### Maximum shift of a host atom and maximum gap near the Fermi level of point defects in crystals that contain nitrogen

The table below lists maximum shift of a host atom and maximum gap near the Fermi level for 13 point defects in crystals that contain nitrogen, calculated with r2SCAN in VASP.

```json
[
  {"crystal": "NaNO2", "crystal structure": "Imm2", "defect": "O vacancy, cell of 31 atoms", "max. shift of a host atom (Å)": 0.57, "max. gap near the Fermi level (eV)": 1.608},
  {"crystal": "MgSiN2", "crystal structure": "I-42d", "defect": "Si-on-N antisite, cell of 32 atoms", "max. shift of a host atom (Å)": 0.51, "max. gap near the Fermi level (eV)": 0.709},
  {"crystal": "NaSi2N3", "crystal structure": "Cmc2_1", "defect": "N vacancy (3-fold site), cell of 35 atoms", "max. shift of a host atom (Å)": 0.20, "max. gap near the Fermi level (eV)": 1.798},
  {"crystal": "YN", "crystal structure": "rock salt", "defect": "Li interstitial, cell of 33 atoms", "max. shift of a host atom (Å)": 0.20, "max. gap near the Fermi level (eV)": 0.622},
  {"crystal": "AlGaIn6N8", "crystal structure": "P3m1", "defect": "N vacancy (site 3 of 4), cell of 31 atoms", "max. shift of a host atom (Å)": 0.16, "max. gap near the Fermi level (eV)": 1.302},
  {"crystal": "SiGe5N8", "crystal structure": "Pm", "defect": "N vacancy (site 3 of 8), cell of 27 atoms", "max. shift of a host atom (Å)": 0.16, "max. gap near the Fermi level (eV)": 0.672},
  {"crystal": "Al2GaInN4", "crystal structure": "I-4", "defect": "In-on-Ga antisite, cell of 40 atoms", "max. shift of a host atom (Å)": 0.16, "max. gap near the Fermi level (eV)": 2.496},
  {"crystal": "Y2Sc2InN5", "crystal structure": "R-3m", "defect": "N vacancy (next to 6 Sc), cell of 29 atoms", "max. shift of a host atom (Å)": 0.12, "max. gap near the Fermi level (eV)": 1.044},
  {"crystal": "Sc4AlN5", "crystal structure": "I4/m", "defect": "N vacancy (next to 1 Al and 5 Sc), cell of 29 atoms", "max. shift of a host atom (Å)": 0.11, "max. gap near the Fermi level (eV)": 0.373},
  {"crystal": "Ge2SiN4", "crystal structure": "spinel", "defect": "Si-on-Ge antisite, cell of 28 atoms", "max. shift of a host atom (Å)": 0.07, "max. gap near the Fermi level (eV)": 2.171},
  {"crystal": "Si3N4", "crystal structure": "P6_3/m", "defect": "Li interstitial, cell of 43 atoms", "max. shift of a host atom (Å)": 0.06, "max. gap near the Fermi level (eV)": 4.899},
  {"crystal": "YSc5N6", "crystal structure": "P2/m", "defect": "Y-on-Sc antisite (site 2 of 3), cell of 24 atoms", "max. shift of a host atom (Å)": 0.06, "max. gap near the Fermi level (eV)": 0.345},
  {"crystal": "Al5InN6", "crystal structure": "R3", "defect": "N vacancy (site 4 of 4), cell of 23 atoms", "max. shift of a host atom (Å)": 0.05, "max. gap near the Fermi level (eV)": 2.447}
]
```

No clear link between maximum gap near the Fermi level and maximum shift of a host atom appears in these data. The O vacancy in NaNO2 has the largest maximum shift of a host atom, 0.57 Å, and the N vacancy in Al5InN6 the smallest, 0.05 Å.